Calculations with PBEsol in Quantum ESPRESSO 7.5 gave the band gaps of 12 crystals of space group I4mm that contain oxygen, which are listed here. The geometries used here had been relaxed with PBE. No calculation is involved in the mean atomic mass, which is determined by the formula.

```
crystal	band gap (eV)	mean atomic mass (u)
Sr2CaHf2O7	3.609	57.0
CaLaAlO4	2.968	38.6
RbKHgO2	2.022	71.4
BaSrTi2O6	1.804	41.7
TaSbO5	1.692	54.7
HfWO5	1.499	63.2
ZnSn2PbO4	1.358	71.7
TaNbO5	1.272	50.6
KLaMoO4	0.000	48.3
BaSrPtO4	0.000	69.1
KLaWO4	0.000	60.8
WMoO5	0.000	51.4
```

The mean atomic mass and the band gap show no clear relation in this table. For the 3 crystals that contain tungsten, the mean band gap is 0.500 eV. For the remaining crystals it is 1.636 eV.

With PBEsol, calculated band gaps are typically below the measured values. It is not clear from such calculations that all of these crystals can be made, and some of them are purely hypothetical.